For 10 crystals of four elements, the band gaps were calculated at the PBE+U level in GPAW. The results are tabulated below. The structures were not relaxed in these runs. They had been relaxed earlier with r2SCAN. The mean atomic mass was not a result of the calculations. It followed from the chemical formula.

| crystal | band gap (eV) | mean atomic mass (u) |
|---|---|---|
| InCuSn2O6 (R3) | 0.0 | 51.2 |
| InCuGe2O6 (R3) | 0.0 | 42.0 |
| ScTi2AuO6 (I-42m) | 0.7 | 43.4 |
| GaCuSiO4 (Cc) | 0.8 | 32.2 |
| TaNbV2O10 (Pm) | 1.4 | 38.3 |
| ScTi2AgO6 (I-42m) | 1.5 | 34.5 |
| ScTi2CuO6 (I-42m) | 1.6 | 30.0 |
| CuH4Cl2O2 (C2/m) | 1.7 | 18.9 |
| CoH4Cl2O2 (C2/m) | 3.3 | 18.4 |
| MgH4Cl2O2 (C2/m) | 5.5 | 14.6 |

Crystals with a higher mean atomic mass generally had a smaller band gap. ScTi2AuO6 and InCuGe2O6 went against this trend. ScTi2AuO6 had the higher mean atomic mass of the two (43.4 u against 42.0 u), yet its band gap was larger: 0.7 eV against 0.0 eV. Down the series ScTi2CuO6 1.6 eV, ScTi2AgO6 1.5 eV, ScTi2AuO6 0.7 eV, only one element changed, and the band gap went down with each step.